**Change in volume per atom and distance to the site's neighbours computed for point defects in crystals that contain zinc**

Below are change in volume per atom and distance to the site's neighbours of 13 point defects in crystals that contain zinc. All values were calculated in the unnamed code with r2SCAN+rVV10.

```
crystal        crystal structure                      defect  change in volume (%)  mean distance to neighbours (Å)
ZnCN2                      I-42d  Ge-doped, cell of 32 atoms                  5.99                             1.85
ZnAlGaO4                    Imma  Sb-doped, cell of 28 atoms                  5.19                             2.19
Na2HfZnO4                   C2/m                    16.7% La                  2.78                             2.35
TiZnO3                       R3c  Zr-doped, cell of 40 atoms                  1.82                             2.02
Mg2ZnCd2HgTe6                 C2                      25% In                  1.38                             2.92
Zn2AlCuS4                  I-42m  Ge-doped, cell of 40 atoms                  1.02                             2.41
ZnO                     wurtzite  Pt-doped, cell of 36 atoms                  1.01                             2.16
ZnCu2SiTe4                 I-42m  Ag-doped, cell of 32 atoms                  0.48                             2.72
Y2ZnNiO6                     R-3  Al-doped, cell of 40 atoms                 -0.93                             1.90
ZnMoO4                      P2/c  Ga-doped, cell of 24 atoms                 -1.20                             2.00
ZnHgSn2Sb4                   I-4  Fe-doped, cell of 32 atoms                 -2.05                             2.60
Cu2ZnSnS4                    I-4  Ir-doped, cell of 32 atoms                 -2.14                             2.27
Li4Zn4AsP3                 P-43m   C-doped, cell of 48 atoms                 -3.09                             2.22
```

Ge-doped ZnCN2 has the largest change in volume per atom (5.99 %), C-doped Li4Zn4AsP3 the smallest change in volume per atom (-3.09 %). Change in volume per atom and distance to the site's neighbours show no clear relation in this table.